## Calculated maximum atomic spin moment and maximum gap near the Fermi level for point defects in crystals that contain carbon

This table holds maximum atomic spin moment and maximum gap near the Fermi level of 7 point defects in crystals that contain carbon, each computed with HSEsol using VASP. These calculations use structures previously relaxed with r2SCAN.

| crystal | crystal structure | defect | max. spin moment of an atom (μB) | max. gap near the Fermi level (eV) |
|---|---|---|---|---|
| Na2MgC2O6 | R-3 | Mg vacancy, cell of 43 atoms | 0.14 | 5.904 |
| RbCOF3 | P2_1/c | N-doped, cell of 24 atoms | 0.58 | 3.384 |
| NiCO3 | R-3c | Cr-doped, cell of 40 atoms | 3.63 | 1.748 |
| ZnCO3 | R-3c | C vacancy, cell of 39 atoms | 1.07 | 2.263 |
| GeC | P3m1 | 20% Sb | 0.41 | 1.204 |
| B4C | R-3m | B vacancy (next to 6 B), cell of 59 atoms | 0.12 | 0.492 |
| SiCO4 | I4_1md | P-doped, cell of 24 atoms | 0.27 | 2.126 |

Of all entries, the Mg vacancy in Na2MgC2O6 has the largest maximum gap near the Fermi level at 5.904 eV, while the B vacancy in B4C has the smallest at 0.492 eV. The maximum atomic spin moment and the maximum gap near the Fermi level show no clear relation in this table.